This table covers 15 films that contain oxygen. The columns give surface energy and mean nearest-neighbour distance, calculated with MACE-MPA-0+D3(BJ) in MACE.

```json
[
  {"crystal": "Sr2ZrHfO6(100)", "crystal structure": "I4/m", "film": "8.7 Å", "surface energy (J/m²)": 1.452, "mean nearest-neighbour distance (Å)": 2.1298},
  {"crystal": "SrMg2CO(11-20)", "crystal structure": "P3m1", "film": "3.7 Å", "surface energy (J/m²)": 1.022, "mean nearest-neighbour distance (Å)": 2.1295},
  {"crystal": "ScInO3(11-20)", "crystal structure": "P3m1", "film": "10.1 Å", "surface energy (J/m²)": 1.706, "mean nearest-neighbour distance (Å)": 2.0734},
  {"crystal": "GdScO3(001)", "crystal structure": "Pnma", "film": "5.4 Å", "surface energy (J/m²)": 1.663, "mean nearest-neighbour distance (Å)": 2.0648},
  {"crystal": "HfSnO4(010)", "crystal structure": "Cmmm", "film": "3.4 Å", "surface energy (J/m²)": 1.867, "mean nearest-neighbour distance (Å)": 2.0505},
  {"crystal": "Mg4ZnO5(100)", "crystal structure": "C2/m", "film": "8.6 Å", "surface energy (J/m²)": 3.251, "mean nearest-neighbour distance (Å)": 1.9875},
  {"crystal": "YTaO4(010)", "crystal structure": "P2/c", "film": "16.3 Å", "surface energy (J/m²)": 0.925, "mean nearest-neighbour distance (Å)": 1.9755},
  {"crystal": "HfTiO4(100)", "crystal structure": "C2/m", "film": "15.4 Å", "surface energy (J/m²)": 1.157, "mean nearest-neighbour distance (Å)": 1.9475},
  {"crystal": "Li2PdO2(010)", "crystal structure": "Immm", "film": "7.6 Å", "surface energy (J/m²)": 1.172, "mean nearest-neighbour distance (Å)": 1.9413},
  {"crystal": "HfGeO4(100)", "crystal structure": "Cmmm", "film": "9.9 Å", "surface energy (J/m²)": 1.108, "mean nearest-neighbour distance (Å)": 1.9190},
  {"crystal": "CuRhO2(10-10)", "crystal structure": "R-3m", "film": "4.5 Å", "surface energy (J/m²)": 1.317, "mean nearest-neighbour distance (Å)": 1.8412},
  {"crystal": "NbAlO4(010)", "crystal structure": "Pnc2", "film": "6.9 Å", "surface energy (J/m²)": 1.899, "mean nearest-neighbour distance (Å)": 1.8403},
  {"crystal": "Ga2O3(10-11)", "crystal structure": "R-3c", "film": "4.2 Å", "surface energy (J/m²)": 1.558, "mean nearest-neighbour distance (Å)": 1.8136},
  {"crystal": "TiSiO4(100)", "crystal structure": "Cmmm", "film": "9.4 Å", "surface energy (J/m²)": 1.175, "mean nearest-neighbour distance (Å)": 1.7834},
  {"crystal": "Y2Si2O7(110)", "crystal structure": "C2/m", "film": "16.3 Å", "surface energy (J/m²)": 1.245, "mean nearest-neighbour distance (Å)": 1.7459}
]
```

Sorting by surface energy gives no clear order in the mean nearest-neighbour distance. Mg4ZnO5(100) has the highest surface energy in the table, 3.251 J/m². The lowest surface energy belongs to YTaO4(010), with 0.925 J/m².